The table listed the maximum shift of a host atom, outward shift of the neighbours and defect formation energy of 13 point defects in crystals that contain silicon, calculated with MACE-MPA-0 in MACE.

| crystal | crystal structure | defect | max. shift of a host atom (Å) | mean outward shift of neighbours (Å) | defect formation energy (eV) |
|---|---|---|---|---|---|
| Si3SnO8 | Immm | Sn-on-Si antisite (4-fold site), cell of 36 atoms | 0.23 | 0.22 | 3.70 |
| MgSi2B2 | Pnnm | Mg vacancy, cell of 29 atoms | 0.11 | 0.01 | 1.80 |
| Mo3Si5Ge | Fmm2 | Mo vacancy (next to 1 Ge and 9 Si), cell of 26 atoms | 0.03 | 0.00 | 3.12 |
| WSi2 | Immm | W vacancy, −0.5% biaxial strain in the (100) plane, cell of 26 atoms | 0.04 | -0.02 | 1.83 |
| Co3NiSi8 | I4/mmm | Co vacancy (site 1 of 2), cell of 23 atoms | 0.09 | -0.06 | 2.82 |
| SiC | I-4m2 | C vacancy, −1.2% biaxial strain in the (001) plane, cell of 31 atoms | 0.07 | -0.07 | 2.55 |
| ZrTiSi4 | F222 | Zr vacancy, cell of 35 atoms | 0.25 | -0.12 | 3.21 |
| Si8GeSn3 | Cm | Ge-on-Sn antisite (site 2 of 3), cell of 36 atoms | 0.15 | -0.14 | -0.34 |
| Si15Ge | Cm | Si vacancy (site 8 of 15), cell of 47 atoms | 0.53 | -0.21 | 2.34 |
| Si3SnC4 | P-43m | C-on-Si antisite, cell of 32 atoms | 0.24 | -0.24 | 4.34 |
| Si3Ge5 | P-43m | Ge vacancy (next to 4 Ge), cell of 31 atoms | 0.33 | -0.33 | 2.09 |
| Si4Sn | Cm | Sn vacancy (site 1 of 2), cell of 29 atoms | 0.64 | -0.38 | 2.58 |
| Si2GeSn | P-4m2 | Sn vacancy, cell of 31 atoms | 0.59 | -0.47 | 2.04 |

The outward shift of the neighbours ranged from -0.47 Å for the Sn vacancy in Si2GeSn to 0.22 Å for the Sn-on-Si antisite in Si3SnO8. The crystals with the larger outward shift of the neighbours generally had the smaller maximum shift of a host atom. Compared with the C vacancy in SiC, the Sn-on-Si antisite in Si3SnO8 had a larger outward shift of the neighbours, 0.22 Å against -0.07 Å, but a larger maximum shift of a host atom, 0.23 Å against 0.07 Å, contrary to the tendency.

Only neutral defects were considered, and the energies assumed exchange of atoms with the pure elements.